### Table of minimum direct gap and mean nearest-neighbour distance for films with (100) faces

The table below lists the minimum direct gap and mean nearest-neighbour distance of 7 films with (100) faces. I calculated all values with PBEsol in VASP.

```json
[
  {"crystal": "HfO2(100)", "crystal structure": "rutile", "film": "12.0 Å", "minimum direct gap (eV)": 4.05, "mean nearest-neighbour distance (Å)": 2.01},
  {"crystal": "Zn3TeSeS(100)", "crystal structure": "Imm2", "film": "4.0 Å", "minimum direct gap (eV)": 1.91, "mean nearest-neighbour distance (Å)": 2.34},
  {"crystal": "Al4InAs2P3(100)", "crystal structure": "Imm2", "film": "8.0 Å", "minimum direct gap (eV)": 1.45, "mean nearest-neighbour distance (Å)": 2.38},
  {"crystal": "AlGa4As4P(100)", "crystal structure": "Imm2", "film": "8.0 Å", "minimum direct gap (eV)": 0.98, "mean nearest-neighbour distance (Å)": 2.40},
  {"crystal": "ZnCd2SeS2(100)", "crystal structure": "I-4m2", "film": "6.1 Å", "minimum direct gap (eV)": 1.54, "mean nearest-neighbour distance (Å)": 2.42},
  {"crystal": "Sn4PbTe4Se(100)", "crystal structure": "I4/mmm", "film": "4.4 Å", "minimum direct gap (eV)": 0.94, "mean nearest-neighbour distance (Å)": 2.91},
  {"crystal": "KMgBi(100)", "crystal structure": "P4/nmm", "film": "12.2 Å", "minimum direct gap (eV)": 0.41, "mean nearest-neighbour distance (Å)": 3.13}
]
```

A larger minimum direct gap usually goes with a smaller mean nearest-neighbour distance here. The tendency does not hold for ZnCd2SeS2(100) and Al4InAs2P3(100). The minimum direct gap of ZnCd2SeS2(100) is 1.54 eV and that of Al4InAs2P3(100) is 1.45 eV, but the mean nearest-neighbour distance of ZnCd2SeS2(100), 2.42 Å, is larger than the 2.38 Å of Al4InAs2P3(100). I find the largest mean nearest-neighbour distance for KMgBi(100), 3.13 Å, and the smallest for HfO2(100), 2.01 Å.